## Log entry, crystals that contain lithium: mean nearest-neighbour distance, formation energy and density

We ran r2SCAN calculations in VASP on 8 crystals that contain lithium and collected their mean nearest-neighbour distance, formation energy and density in the table below. Unlike the other columns, the mean atomic mass is simply worked out from the formula.

| crystal | structure | mean nearest-neighbour distance (Å) | mean atomic mass (u) | formation energy (eV/atom) | density (g/cm³) |
|---|---|---|---|---|---|
| LiInPb2O6 | P-31m | 2.11 | 63 | −1.30 | 8.043 |
| LiBiSe3 | R-3c | 2.54 | 91 | −0.28 | 5.892 |
| CsLiAu2Cl6 | I-4m2 | 2.60 | 75 | −1.03 | 4.263 |
| Li2AuSb | F-43m | 2.84 | 83 | −0.59 | 7.846 |
| Cs2LiLaF6 | Fm-3m | 2.37 | 53 | −3.57 | 4.869 |
| LiAg2Sn | Pm-3m | 2.74 | 85 | −0.13 | 7.806 |
| Li2InRh | F-43m | 2.72 | 58 | −0.41 | 6.236 |
| LiAg3 | P6_3/mmc | 2.84 | 83 | −0.12 | 8.276 |

Of all the entries, LiAg3 has the highest formation energy, at −0.12 eV/atom, and Cs2LiLaF6 has the lowest, at −3.57 eV/atom. The formation energy and the mean atomic mass mostly rise together here, with a few crystals out of step. For Li2InRh and CsLiAu2Cl6 the rule breaks down. The formation energy is −0.41 eV/atom for Li2InRh and −1.03 eV/atom for CsLiAu2Cl6, while the mean atomic mass is 58 u for Li2InRh and 75 u for CsLiAu2Cl6, so the mean atomic mass of Li2InRh is lower. We see the same kind of break with LiAg3 and LiBiSe3 too. For formation energy, LiAg3 has −0.12 eV/atom and LiBiSe3 has −0.28 eV/atom, so the formation energy of LiAg3 is higher. For mean atomic mass, however, LiAg3 has 83 u and LiBiSe3 has 91 u, which means the mean atomic mass of LiAg3 is lower.